Computed volume per atom and density of crystals of space group I-43d

PET-OMAD-S calculations with UPET were performed for 15 crystals of space group I-43d, and the resulting volume per atom and density are given in the table. The mean atomic mass column is determined by the formula of each crystal, not by the calculations.

| crystal | volume per atom (Å³) | density (g/cm³) | mean atomic mass (u) |
|---|---|---|---|
| Si3N4 | 9.621 | 3.5 | 20.0 |
| Ge3N4 | 11.279 | 5.8 | 39.1 |
| Cu3As | 13.448 | 8.2 | 66.4 |
| Sn3N4 | 14.682 | 6.7 | 58.9 |
| Zr3N4 | 14.943 | 5.2 | 47.1 |
| Hf3N4 | 15.029 | 9.3 | 84.5 |
| Ga | 17.710 | 6.5 | 69.7 |
| Si3P4 | 18.008 | 2.7 | 29.7 |
| Zr3Ni3Sb4 | 18.328 | 8.5 | 93.7 |
| In | 25.697 | 7.4 | 114.8 |
| La3Pt3Bi4 | 25.834 | 11.8 | 183.8 |
| La4Sb3 | 31.575 | 6.9 | 131.6 |
| La4Bi3 | 33.182 | 8.5 | 168.9 |
| Sr4Bi3 | 36.045 | 6.4 | 139.6 |
| Ba4Bi3 | 41.443 | 6.7 | 168.0 |

In most cases, the volume per atom is larger where the mean atomic mass is higher. One counterexample is found in Cu3As, whose mean atomic mass is higher than that of Si3P4 (66.4 u against 29.7 u) while its volume per atom is smaller (13.448 Å³ against 18.008 Å³). The trend is also broken by La3Pt3Bi4 and Sr4Bi3, since the mean atomic mass of La3Pt3Bi4 (183.8 u) is higher than that of Sr4Bi3 (139.6 u), while the volume per atom of La3Pt3Bi4 (25.834 Å³) is smaller than that of Sr4Bi3 (36.045 Å³). A steady rise in volume per atom is observed along the series Si3N4 9.621 Å³, Ge3N4 11.279 Å³, Sn3N4 14.682 Å³, in which one element is exchanged for successively heavier members of the same group.